This table brings together 9 crystals that contain bromine and reports their band gap and net spin moment per atom, which we compute with r2SCAN+rVV10 in VASP. The structures we use had previously been relaxed with a different method, rev-vdW-DF2. The mean atomic mass in the table follows from the formula and not from the calculations.

| crystal | structure | band gap (eV) | mean atomic mass (u) | net moment per atom (μB) |
|---|---|---|---|---|
| MnZnPBr | R3m | 0.0 | 57.8 | 1.2 |
| FeBr2 | P-3m1 | 0.0 | 71.9 | 1.3 |
| FeBr2 | CdI2 type | 0.0 | 71.9 | 1.3 |
| Cr2TeBr2O | Pmm2 | 0.0 | 67.9 | 1.1 |
| NbMnBr6 | P-31m | 0.3 | 78.4 | 0.5 |
| CrInBr3 | P2_1/c | 0.8 | 81.3 | 0.8 |
| Ni2BrCl3 | C2/m | 1.7 | 50.6 | 0.7 |
| ZrMnBr2O2 | Pmm2 | 2.2 | 56.3 | 0.0 |
| HfMnBr2O2 | Pmm2 | 2.6 | 70.9 | 0.0 |

Of the crystals in the table, 3 contain oxygen. Their mean band gap is 1.6 eV, against 0.5 eV for the remainder. The net spin moment per atom and the band gap mostly move in opposite directions in this table. One exception involves CrInBr3 and NbMnBr6. Although CrInBr3 has the larger net spin moment per atom, with 0.8 μB against 0.5 μB, its band gap of 0.8 eV is larger than that of NbMnBr6, 0.3 eV.